## Formation energy and volume per atom for crystals that contain gallium

Listed here are 12 crystals that contain gallium with their formation energy and volume per atom. All values were calculated with PBE in ABINIT.

| crystal | structure | formation energy (eV/atom) | volume per atom (Å³) |
|---|---|---|---|
| GaN | zinc blende | −0.4588 | 11.8 |
| Cs2Ga2SO3 | R-3m | −1.4881 | 22.9 |
| Ga5As4P | I-4 | −0.3651 | 23.1 |
| AlGa2InO6 | R3 | −1.9713 | 10.4 |
| GaN | rock salt | 0.0059 | 9.7 |
| GaInO3 | P6_3/mmc | −1.6669 | 12.0 |
| AlGaIn2O6 | P-6m2 | −1.9335 | 11.6 |
| AlGaPN | R3m | −0.3822 | 16.0 |
| YAlGa4N6 | Cm | −0.7539 | 12.5 |
| Sc2GaInS6 | P-3m1 | −1.0429 | 22.8 |
| YAl2GaN4 | P-42m | −1.0021 | 12.7 |
| ScAl2GaN4 | P-42m | −1.1435 | 11.9 |

Of all entries, GaN (rock salt) has the highest formation energy (0.0059 eV/atom) and AlGa2InO6 the lowest (−1.9713 eV/atom). No clear connection between formation energy and volume per atom appears in these data. Not all of these crystals need to be makeable, and calculations of this kind do not settle the question. Some exist only on paper.